For 12 films that contain tellurium we calculated the electron affinity, ionisation energy and minimum direct gap with HSE06@PBE, using GPAW 26.7.0. The results are collected in the table below. Structural relaxation was done separately, with PBEsol, ahead of the calculations reported here.

```
crystal            crystal structure                     film  electron affinity (eV)  ionisation energy (eV)  minimum direct gap (eV)
RuTe2(010)                      Pnnm                    6.4 Å                     4.8                   5.094                     0.47
GaInTeS(100)                  Pmn2_1                    4.1 Å                     4.6                   5.651                     1.36
Ge2SnTe2Se(010)                   Cm                    6.3 Å                     4.0                   4.791                     1.06
TlBiTeSe(11-20)                  R3m                    6.6 Å                     4.0                   4.620                     0.75
Ge2SnPb3Te6(110)                   –  10 Å, Ge at the surface                     4.0                   4.644                     0.74
Ge2SnTe3(010)                     Cm                    6.4 Å                     3.9                   4.781                     0.91
Zn2Cd2Te3S(11-20)                  –    9 Å, S at the surface                     3.7                   5.878                     2.15
ZnCd2Te2Se(11-20)               P3m1                    8.8 Å                     3.7                   5.834                     2.16
Zn3Te2Se(11-20)                 P3m1                    6.3 Å                     3.5                   5.881                     2.67
MgZnTe2(11-20)                   R3m                   11.0 Å                     3.2                   5.925                     2.74
CaPbTeS(11-20)                     –    9 Å, S at the surface                     2.8                   4.894                     2.15
K4TeSe(11-20)                   R-3m                   11.1 Å                     1.8                   4.284                     2.57
```

- In most rows, a larger minimum direct gap is paired with a smaller electron affinity. Treat this as a tendency, not a rule.
- GaInTeS(100) and TlBiTeSe(11-20) go against this tendency. The minimum direct gap of GaInTeS(100) (1.36 eV) is larger than that of TlBiTeSe(11-20) (0.75 eV), yet its electron affinity (4.6 eV) is larger than the electron affinity of TlBiTeSe(11-20) (4.0 eV).
- A second exception is Zn3Te2Se(11-20), which has a larger minimum direct gap than CaPbTeS(11-20) (2.67 eV against 2.15 eV), yet its electron affinity is larger than that of CaPbTeS(11-20) (3.5 eV against 2.8 eV).
- Of the crystals listed, RuTe2(010) has the largest electron affinity (4.8 eV) and K4TeSe(11-20) has the smallest electron affinity (1.8 eV).